**Computed mean nearest-neighbour distance, formation energy and density for crystals of space group Fm-3m**

For 13 crystals of space group Fm-3m, the mean nearest-neighbour distance, formation energy and density were calculated with PET-OMat-S using UPET 0.3.1, and the results are collected below. The mean atomic mass is taken from the formulas. It is not an output of the calculations.

```
crystal,mean nearest-neighbour distance (Å),formation energy (eV/atom),mean atomic mass (u),density (g/cm³)
Rb2HfCl6,2.7335,-2.1848,62.5,3.30
K2YAuCl6,2.8692,-1.8124,57.7,3.11
Ca6SiBiN2,2.6311,-0.8414,50.6,3.66
FeCo8S8,2.1482,-0.4418,46.1,5.51
Na3Bi,3.3395,-0.3518,69.5,4.02
Y2Sc6CN,2.5173,-0.3293,47.4,3.82
MnFePt6,2.7697,-0.2898,160.2,17.70
NaAu3,2.9035,-0.1577,153.5,13.52
Ga6Mo,2.7711,0.0205,73.5,7.09
Cu3Sn,2.6633,0.0559,77.3,8.83
Co3Pd,2.5197,0.1830,70.8,9.55
AlOs3,2.6568,0.2198,149.4,17.19
FeW3,2.6792,0.2209,151.8,17.03
```

- FeW3 has the highest formation energy (0.2209 eV/atom) and Rb2HfCl6 the lowest formation energy (−2.1848 eV/atom).
- Across the table, a higher formation energy and a higher density generally occur together.
- Exceptions exist. One is Co3Pd, whose formation energy of 0.1830 eV/atom is higher than the −0.2898 eV/atom of MnFePt6, while its density of 9.55 g/cm³ is lower than the 17.70 g/cm³ of MnFePt6.

The calculations say nothing about whether every one of these crystals can be made. Some are purely hypothetical.